### Crystals that contain silicon: Young's modulus and formation energy

For 8 crystals that contain silicon, the table gives the Young's modulus and formation energy as PBE calculations in CP2K 2026.2 yield them.

```
crystal     structure  Young's modulus (GPa)  formation energy (eV/atom)
TaSiGe4Pb2      P-42m                  37.18                        0.47
SiGePb2           R3m                  56.63                        0.34
SrSi2          P4_132                  80.30                       −0.32
SrSi2       CdI2 type                  88.45                       −0.32
BaHfFe2Si2       P4mm                  96.93                       −0.32
Si2Ge3Sn         Imm2                 109.68                        0.06
SiGe           P6_3mc                 135.60                        0.03
SiSn3C4         P-43m                 246.60                        0.67
```

The formation energy varies from crystal to crystal without any evident link to the Young's modulus.